**Surface energy and mean nearest-neighbour distance in films with (100) faces that contain oxygen**

Listed are 8 films with (100) faces that contain oxygen with their surface energy and mean nearest-neighbour distance, as calculated with MACE-MPA-0 in MACE.

```
crystal          crystal structure    film  surface energy (J/m²)  mean nearest-neighbour distance (Å)
IrO2(100)                   rutile  11.3 Å                    1.8                                1.972
MgZn4O5(100)                   I-4  10.8 Å                    1.6                                1.971
Zn2AgBO4(100)                I-42m  11.8 Å                    1.2                                1.716
HfO2(100)                 P4_2/mnm  12.1 Å                    1.1                                2.038
TaNO(100)                     C2/m  12.4 Å                    1.0                                1.941
Na2La2Sb2O(100)               Imm2   7.0 Å                    0.5                                2.659
LaTaO4(100)                  I-4m2   8.0 Å                    0.5                                2.001
RuPbO4(100)                P-42_1m   9.5 Å                    0.3                                1.949
```

Mean nearest-neighbour distance and surface energy are not clearly related in these crystals.